Calculated minimum direct gap and formation energy for crystals that contain tin

We look at 11 crystals that contain tin in this table. The minimum direct gap and formation energy were calculated with r2SCAN, using GPAW. Mean atomic mass comes straight from the chemical formula, not from the calculations.

| crystal | structure | minimum direct gap (eV) | mean atomic mass (u) | formation energy (eV/atom) |
|---|---|---|---|---|
| Sr2HfSnO6 | C2/m | 5.01 | 56.84 | −3.0754 |
| Sr3HfSn2O9 | Cmmm | 3.74 | 54.85 | −2.8508 |
| HfSiSn2O8 | Immm | 2.95 | 47.67 | −2.4730 |
| KScSn2O6 | Amm2 | 2.94 | 41.75 | −2.1796 |
| KYSn2O6 | Fm-3m | 2.68 | 46.14 | −2.1505 |
| ZnCu2SnSeS3 | P1 | 0.38 | 60.79 | −0.5620 |
| NaSnN | P6_3mc | 1.77 | 51.90 | −0.1749 |
| SnP2H5CI3 | Amm2 | 1.61 | 48.20 | −0.0112 |
| Ge2SnN4 | P2_1/m | 1.64 | 45.71 | 0.0027 |
| Si3Ge12Sn | Pm | 0.28 | 67.16 | 0.0346 |
| SiGe2Sn | Pmm2 | 0.27 | 73.01 | 0.0903 |

The formation energy spans a range from −3.0754 eV/atom for Sr2HfSnO6 to 0.0903 eV/atom for SiGe2Sn. Crystals with a larger minimum direct gap tend to have a lower formation energy. Compare Ge2SnN4 with ZnCu2SnSeS3. The minimum direct gap is 1.64 eV for Ge2SnN4 and 0.38 eV for ZnCu2SnSeS3. By the tendency, you would expect the opposite of what we find: the formation energy of Ge2SnN4 is higher, 0.0027 eV/atom against −0.5620 eV/atom. Among the crystals that contain oxygen, 5 in all, the mean formation energy is −2.5459 eV/atom. Among the others it is −0.1034 eV/atom.